For 17 crystals of space group P-4m2, the elastic constant C33, elastic constant C13 and density were calculated at the PET-OMAD-S level using UPET. The results are collected in the following table.

| crystal | C33 (GPa) | C13 (GPa) | density (g/cm³) |
|---|---|---|---|
| Na2LiInP2 | 76 | 20 | 3.13 |
| RbTiCuN2 | 123 | 26 | 4.59 |
| AlGaBi2 | 58 | 33 | 6.70 |
| Hg2TeSe | 54 | 40 | 7.96 |
| HgCdSe2 | 61 | 45 | 6.87 |
| In2AsP | 83 | 47 | 5.20 |
| AlInAs2 | 85 | 47 | 4.76 |
| AlGa2InAs4 | 90 | 48 | 5.00 |
| GePb4C3 | 93 | 55 | 9.18 |
| Si5Ge3 | 125 | 57 | 3.56 |
| In2SbN | 91 | 60 | 6.42 |
| Al3InP4 | 111 | 61 | 3.07 |
| GaAlP2 | 120 | 61 | 3.25 |
| Ga3InB2P6 | 174 | 67 | 4.17 |
| La2Pd3Pt3 | 209 | 105 | 13.83 |
| ScInN2 | 174 | 116 | 5.25 |
| TaAl2W5 | 437 | 124 | 15.46 |

Of all entries, TaAl2W5 has the highest density (15.46 g/cm³) and Al3InP4 the lowest (3.07 g/cm³). No clear trend connects the elastic constant C13 with the density for these crystals. Of the crystals in the table, 5 contain phosphorus. Their mean density is 3.76 g/cm³, against 7.46 g/cm³ for the others.

Whether every crystal in the list can be made is not decided by such calculations. Some of them are purely hypothetical.